Calculated change in volume per atom and distance to the site's neighbours for point defects in crystals that contain carbon

We now look at 8 point defects in crystals that contain carbon. Their change in volume per atom and distance to the site's neighbours, as given below, come from PBEsol calculations carried out in VASP.

```
crystal    crystal structure                      defect  change in volume (%)  mean distance to neighbours (Å)
CuCSN                    R3m  Mn-doped, cell of 32 atoms                   0.5                             1.88
MoSi4C5                  R3m                       20% N                   2.7                             2.10
SiC                   P6_3mc  Li-doped, cell of 32 atoms                   1.3                             2.10
Hf2Mo2C3                 R3m   W-doped, cell of 28 atoms                   0.0                             2.11
TiSiC2                   R3m                     12.5% P                   7.2                             2.23
Zr2CS               P6_3/mmc                    6.25% Hf                  -0.2                             2.28
Ti4AlGaC2              P-6m2  Si-doped, cell of 32 atoms                   3.4                             2.30
Na2Sr2CS                 P-6  Br-doped, cell of 36 atoms                   1.9                             3.19
```

We find no clear connection between the distance to the site's neighbours and the change in volume per atom in these crystals.